Shear modulus, elastic constant C11 and elastic constant C13 of crystals that contain magnesium

Here we give calculated shear modulus, elastic constant C11 and elastic constant C13 for 19 crystals that contain magnesium. All values come from PET-OMAD-S runs in UPET 0.3.1.

| crystal | structure | shear modulus (GPa) | C11 (GPa) | C13 (GPa) |
|---|---|---|---|---|
| MgNiO3 | R-3 | 89.46 | 313.49 | 109.18 |
| Mg3ZnSn2O8 | R-3m | 79.22 | 272.19 | 92.85 |
| MgCdC2O6 | R-3 | 47.88 | 220.15 | 69.94 |
| MgSiGe | R3m | 33.91 | 120.10 | 36.58 |
| MgZn3HgS5 | R3m | 24.36 | 102.67 | 44.24 |
| Mg2CdPI2Cl | P4/mmm | 31.12 | 99.84 | 29.76 |
| Mg2VGaP4 | I-4 | 17.10 | 89.35 | 57.86 |
| Mg2GeSnP4 | I-4 | 26.71 | 87.91 | 51.23 |
| MgCdS2 | R3m | 16.90 | 85.90 | 41.16 |
| Mg4CdS5 | I-4m2 | 17.16 | 85.22 | 50.35 |
| Li2Mg3As2S | P4/mmm | 25.77 | 85.19 | 28.99 |
| Mg3Sb2 | P-3m1 | 19.24 | 77.66 | 24.44 |
| MgZn4Te5 | R3m | 19.63 | 76.15 | 27.13 |
| MgCd5Se3S3 | P3m1 | 15.09 | 75.37 | 39.67 |
| MgCd3Te2S2 | P3m1 | 14.65 | 66.93 | 34.95 |
| Ca2Mg3Si | R-3m | 19.70 | 60.35 | 22.39 |
| Cs2Mg5Sn3 | I4/mmm | 12.79 | 47.34 | 15.47 |
| LaY4Mg5 | P4/mmm | 18.13 | 46.99 | 35.36 |
| Li6MgZn | P4/mmm | 8.13 | 40.96 | 18.93 |

The highest shear modulus in the table belongs to MgNiO3 (89.46 GPa), the lowest to Li6MgZn (8.13 GPa). Broadly, a higher shear modulus goes with a higher elastic constant C11 in this set. Compare Ca2Mg3Si and MgCdS2: Ca2Mg3Si has the higher shear modulus, 19.70 GPa against 16.90 GPa, yet its elastic constant C11 of 60.35 GPa is lower than the 85.90 GPa found for MgCdS2. Mean shear modulus: 72.19 GPa for the 3 crystals that contain oxygen, 20.02 GPa for the others.